# Calculated lattice parameter a and maximum atomic spin moment of crystals of space group P-4c2

The table lists the lattice parameter a and maximum atomic spin moment of 9 crystals of space group P-4c2, calculated with PBE in VASP. The column of mean atomic mass is obtained directly from the composition.

| crystal | a (Å) | mean atomic mass (u) | max. spin moment of an atom (μB) |
|---|---|---|---|
| Co2NiSi2 | 5.217 | 46.5 | 0.45 |
| CoRuSi3 | 5.522 | 48.9 | 0.00 |
| CoRuP3 | 5.150 | 50.6 | 0.00 |
| CoRu3Si6 | 5.566 | 53.1 | 0.00 |
| Mn2Ga2Ge | 5.877 | 64.4 | 2.61 |
| MnGa3Ru | 5.777 | 73.0 | 3.21 |
| Ga2Ni2Sn | 5.803 | 75.1 | 0.00 |
| NiRu3Ge6 | 5.772 | 79.8 | 0.00 |
| MnRu3Sn6 | 6.268 | 107.0 | 2.33 |

The table shows a broad positive relation between mean atomic mass and lattice parameter a: a higher mean atomic mass usually accompanies a larger lattice parameter a. Counter to this, NiRu3Ge6 combines a higher mean atomic mass than Mn2Ga2Ge (79.8 u against 64.4 u) with a smaller lattice parameter a (5.772 Å against 5.877 Å). Extremes of lattice parameter a: maximum 6.268 Å (MnRu3Sn6), minimum 5.150 Å (CoRuP3). Mean lattice parameter a: 5.364 Å for the 4 crystals that contain cobalt, 5.899 Å for the rest.